## Crystals that contain phosphorus: calculated Young's modulus, Debye temperature and maximum zone-centre phonon frequency without LO shift

The table below lists the calculated Young's modulus, Debye temperature and maximum zone-centre phonon frequency without LO shift of 12 crystals that contain phosphorus. All values were obtained with PBE in the unnamed plane-wave code.

```
crystal,structure,Young's modulus (GPa),elastic Debye temperature (K),"max. phonon at Γ, no LO shift (cm⁻¹)"
In2BSb2P,P3m1,63.51,238,495.8
Li2TaPO6,R3,309.11,736,901.8
SrHgPCl,Pmm2,27.86,158,339.8
In2AsP,P-4m2,70.56,257,278.9
Al6As3P2N,P31m,117.35,464,572.7
GaIn2Sb2P,P3m1,61.57,229,285.7
GaIn2As2P,P3m1,75.61,271,334.1
In6SbAs2P3,P31m,65.20,243,292.1
AlGa2As2P,Pm,107.37,373,401.1
CaMgNb2P4,P4/mmm,153.77,474,445.1
AlP,wurtzite,115.22,534,425.6
In2SbP,R-3m,55.14,206,165.4
```

Crystals with a higher Debye temperature tend to have a higher Young's modulus as well. The trend does not hold for AlP and Al6As3P2N. Although the Debye temperature of AlP, 534 K, is higher than that of Al6As3P2N, 464 K, its Young's modulus is lower, at 115.22 GPa against 117.35 GPa. Of the entries, 6 crystals contain indium, and their mean Young's modulus is 65.27 GPa, whereas the remaining crystals average 138.45 GPa.